# Crystals that contain calcium compared by band gap, density and volume per atom

We calculated the band gap, density and volume per atom of 18 crystals that contain calcium with PBE+D3(BJ), using CP2K, and collected the results in the table below. The mean atomic mass column is derived from the formula alone and is not part of the computed results.

| crystal | band gap (eV) | mean atomic mass (u) | density (g/cm³) | volume per atom (Å³) |
|---|---|---|---|---|
| CaCdAsBr (P-6m2) | 0.000 | 77 | 4.15 | 30.73 |
| Ba3Ca2Bi3 (P-4m2) | 0.000 | 140 | 5.85 | 39.73 |
| CaZn2Sb2 (P-3m1) | 0.000 | 83 | 5.51 | 24.98 |
| Ca2LiIn (Heusler) | 0.000 | 50 | 3.04 | 27.59 |
| Ca4Sb2O (I4/mmm) | 0.817 | 60 | 3.98 | 25.04 |
| CaMg2 (P6_3/mmc) | 0.000 | 30 | 1.79 | 27.36 |
| CaCO3 (R-3c) | 5.074 | 20 | 2.68 | 12.39 |
| Ca4SbI5 (I4/mmm) | 1.931 | 92 | 3.74 | 40.70 |
| CaCdAsI (Pmm2) | 1.105 | 89 | 3.90 | 37.72 |
| Ca3SbN (Pm-3m) | 0.312 | 51 | 3.79 | 22.42 |
| Ca4SbPI2 (C2/m) | 1.119 | 71 | 3.78 | 31.10 |
| Ca4SbPO (I4mm) | 1.138 | 47 | 3.33 | 23.42 |
| Ca2Cu (Pnma) | 0.000 | 48 | 2.68 | 29.71 |
| SrCa2F6 (Immm) | 7.034 | 31 | 3.55 | 14.64 |
| BaSrCa4F12 (C2/m) | 6.941 | 34 | 3.72 | 15.21 |
| Ca3SiGe5 (R3) | 0.000 | 57 | 4.15 | 22.75 |
| CaMg (Imma) | 0.000 | 32 | 1.70 | 31.38 |
| Ca2BrN (R-3m) | 2.349 | 44 | 3.62 | 19.97 |

Crystals with a higher mean atomic mass tend to have a larger volume per atom as well, though not in every case. One exception is CaZn2Sb2 compared with CaMg: CaZn2Sb2 has the higher mean atomic mass of the two (83 u against 32 u), yet its volume per atom is smaller (24.98 Å³ against 31.38 Å³). Ca3SbN is another exception: its mean atomic mass is higher than that of CaMg2 (51 u against 30 u), yet its volume per atom is smaller (22.42 Å³ against 27.36 Å³). The mean volume per atom is 36.51 Å³ for the group of 3 crystals that contain iodine, against 24.49 Å³ outside that group.